**Formation energy and volume per atom for crystals that contain nitrogen**

For a first look at crystals that contain nitrogen, the table shows the formation energy and volume per atom of 7 of them, as calculated with LDA in SIESTA. The mean atomic mass is worked out from the formula, not from the calculations.

```
crystal           mean atomic mass (u)  formation energy (eV/atom)  volume per atom (Å³)
AlIn4As3N2 (Cm)                     74                      -0.174                21.220
Ga2PN (Cm)                          46                      -0.491                15.128
B4PN3 (P3m1)                        15                      -1.080                 7.037
ScGaN2 (P4/mmm)                     36                      -1.465                10.264
YSc3In2N6 (C2/m)                    45                      -1.663                12.010
Sc2InN3 (I4/mmm)                    41                      -1.742                11.447
TaNb7N8 (Fmm2)                      59                      -1.789                10.531
```

There is a tendency here: a higher mean atomic mass usually goes along with a larger volume per atom. TaNb7N8 and YSc3In2N6 go against this. With 59 u, TaNb7N8 has the higher mean atomic mass (for YSc3In2N6 it is 45 u), but the volume per atom of TaNb7N8, 10.531 Å³, is smaller than that of YSc3In2N6, 12.010 Å³.